Computed mean nearest-neighbour distance, elastic constant C13 and bulk modulus of crystals that contain manganese

Each row holds one of 10 crystals that contain manganese. The columns give the mean nearest-neighbour distance, elastic constant C13 and bulk modulus, calculated with SevenNet-0 in SevenNet 0.13.0.

| crystal | structure | mean nearest-neighbour distance (Å) | C13 (GPa) | bulk modulus (GPa) |
|---|---|---|---|---|
| MnNiO3 | R-3 | 1.9445 | 101.1 | 146.42 |
| Mn2Ni3Pt3 | P4mm | 2.5345 | 143.8 | 172.48 |
| Mn5Ni4Pt | P4/mmm | 2.5411 | 158.5 | 159.68 |
| ScTaMnCo | P4mm | 2.6332 | 156.7 | 182.42 |
| MnFeNi9Pt | P4mm | 2.4849 | 178.1 | 199.34 |
| Mn3Ni2Pt3 | P4mm | 2.5357 | 215.2 | 220.62 |
| Mn3Al6CoCu2 | P4/mmm | 2.5542 | 116.4 | 130.28 |
| MnNi2Pd | I4/mmm | 2.6089 | 121.3 | 135.33 |
| Nb2Mn3Mo | R-3m | 2.6213 | 170.1 | 196.08 |
| Mn3CdTe4 | P-3m1 | 2.8922 | 24.7 | 34.78 |

Crystals with a higher bulk modulus mostly have a higher elastic constant C13 as well. This is a tendency, and exceptions occur. MnNiO3 and Mn3Al6CoCu2 form an exception. The bulk modulus of MnNiO3 is 146.42 GPa, against 130.28 GPa for Mn3Al6CoCu2. The elastic constant C13 of MnNiO3 is 101.1 GPa, which is lower than the 116.4 GPa of Mn3Al6CoCu2. Split the table by whether the crystals contain platinum. The 4 that do have a mean bulk modulus of 188.03 GPa. The others average 137.55 GPa.